## Band gaps for a set of crystals that contain oxygen

Below are the band gaps for 12 crystals that contain oxygen, calculated with LDA (VWN) as implemented in FLEUR. These calculations start from structures that had already been relaxed with PBE. The mean atomic mass does not depend on the calculations at all, as it is fixed by the formula.

```
crystal             band gap (eV)  mean atomic mass (u)
PbZrO3 (Pnma)               2.618                 69.28
LuYO3 (P3m1)                4.039                 62.37
LaCuO2 (P3m1)               0.000                 58.61
CaIrO3 (Cmcm)               0.000                 56.06
HfAl2PbO6 (R32)             2.308                 53.56
CoSnO2 (Pmmm)               0.000                 52.41
ZnCdSnO4 (Pmc2_1)           0.497                 51.50
TaNbO5 (Pm)                 1.713                 50.55
ScAlGaBiO6 (R3)             2.985                 44.66
FeO (rock salt)             0.000                 35.92
ZrSi3O8 (P2/m)              1.217                 25.29
Li6CoO4 (P4_2/nmc)          0.211                 14.96
```

Sorting by mean atomic mass tells little about the band gap here, as the two do not appear to be related.